# Calculated values of band gaps for crystals of space group P2_1

Calculations with AM05 in Quantum ESPRESSO 7.5 gave the band gaps of 6 crystals of space group P2_1, which are listed in the table. Before these calculations, the structures were relaxed with PBE. The mean atomic masses were derived from the formulas alone.

```
crystal	band gap (eV)	mean atomic mass (u)
LuTaO4	3.30	69.99
CoPtSiGe	0.00	88.68
Ru4Si3Ge	0.15	70.15
ZrTiSiGe	0.00	59.95
Co4Si3Ge	0.00	49.08
YTaO4	3.14	55.64
```

The band gap and the mean atomic mass showed no evident connection across these crystals.

AM05 band gaps tend to underestimate the measured gaps.